Calculated formation energy and mean nearest-neighbour distance for crystals of space group I4/m

The following data cover 12 crystals of space group I4/m. For each, the table gives the formation energy and mean nearest-neighbour distance, calculated with PBEsol in GPAW.

\begin{tabular}{lrr}
\hline
crystal & formation energy (eV/atom) & mean nearest-neighbour distance (Å) \\
\hline
NbNi4 & -0.233 & 2.4935 \\
AlNi4 & -0.324 & 2.4371 \\
AlPt4 & -0.459 & 2.7234 \\
AlPd4 & -0.514 & 2.7074 \\
Mg5TeSe4 & -1.156 & 2.6834 \\
Ba2CaWSe6 & -1.198 & 2.6793 \\
Sr2CuSeO6 & -1.677 & 1.9940 \\
NbSnPb2O6 & -1.726 & 2.1387 \\
YSc4N5 & -1.995 & 2.2114 \\
Sr2MgWO6 & -2.832 & 2.0678 \\
Lu2TiAlO6 & -3.128 & 1.9658 \\
Sr2ZrHfO6 & -3.396 & 2.1796 \\
\hline
\end{tabular}

Among these crystals the formation energy is highest for NbNi4 and lowest for Sr2ZrHfO6, with values of -0.233 eV/atom and -3.396 eV/atom. As a rule, crystals with a larger mean nearest-neighbour distance also have a higher formation energy, though the tendency is not strict. One exception is AlPd4. Its mean nearest-neighbour distance is larger than that of NbNi4 (2.7074 Å against 2.4935 Å), yet its formation energy is lower (-0.514 eV/atom against -0.233 eV/atom). A similar mean nearest-neighbour distance does not guarantee a similar formation energy. For Sr2CuSeO6 and Lu2TiAlO6 the mean nearest-neighbour distance is 1.9940 Å and 1.9658 Å, while the formation energy is -1.677 eV/atom and -3.128 eV/atom.